## Crystals that contain germanium: band gaps

For 8 crystals that contain germanium, the table gives the band gaps that HSE06 calculations in VASP 6.6.1 yield. r2SCAN provides the relaxed crystal structures that these calculations start from. Unlike the other columns, the mean atomic mass comes from the formula alone, not from the calculations.

| crystal | mean atomic mass (u) | band gap (eV) |
|---|---|---|
| SiGeO4 (I4_1md) | 27 | 5.290 |
| GeO2 (P3_121) | 35 | 5.480 |
| SiGe (Pnnm) | 50 | 0.949 |
| LaGeNO2 (I2_12_12_1) | 52 | 1.107 |
| ZnCu2GeSe4 (Aem2) | 73 | 0.830 |
| Cu2GeSe3 (Cc) | 73 | 0.498 |
| ZrSiGe4Sn2 (Pm) | 81 | 0.386 |
| HfNiGe (half-Heusler) | 103 | 0.724 |

In most cases, a crystal with a larger band gap shows a lower mean atomic mass. The tendency does not hold for GeO2 and SiGeO4. Although GeO2 has a larger band gap (5.480 eV against 5.290 eV), its mean atomic mass is higher than that of SiGeO4 (35 u against 27 u). The 3 crystals that contain oxygen have a mean band gap of 3.959 eV, the others a mean of 0.677 eV.